# Crystals that contain antimony: Fermi velocity, formation energy, density of states near the Fermi level and mean nearest-neighbour distance

For 8 crystals that contain antimony the Fermi velocity, formation energy, density of states near the Fermi level and mean nearest-neighbour distance were computed with WC, using SIESTA 5.4.2, and the results are listed below.

| crystal | mean Fermi velocity (×10⁵ m/s) | formation energy (eV/atom) | DOS within 0.2 eV of the Fermi level (states/eV per atom) | mean nearest-neighbour distance (Å) |
|---|---|---|---|---|
| NiCuSb2 (P-3m1) | 7.226 | -0.03 | 0.4 | 2.575 |
| AuPdSiSb (P3m1) | 8.539 | -0.09 | 0.4 | 2.625 |
| NiAuSnSb (P3m1) | 7.133 | -0.10 | 0.4 | 2.637 |
| CuPtSb2 (P-3m1) | 7.754 | -0.17 | 0.4 | 2.683 |
| CuPdSb2 (P-3m1) | 7.791 | -0.18 | 0.4 | 2.690 |
| HgSbSe2 (R-3m) | 7.344 | -0.22 | 0.5 | 2.932 |
| GaAuPdSb (P3m1) | 8.338 | -0.24 | 0.3 | 2.670 |
| AuPdSnSb (P3m1) | 8.737 | -0.26 | 0.4 | 2.767 |

On the whole, the formation energy goes down as the mean nearest-neighbour distance goes up: where the mean nearest-neighbour distance is larger, the formation energy is usually lower. The trend does not hold everywhere. CuPdSb2 has a larger mean nearest-neighbour distance than GaAuPdSb (2.690 Å vs. 2.670 Å), and still its formation energy (-0.18 eV/atom) is higher than that of GaAuPdSb (-0.24 eV/atom).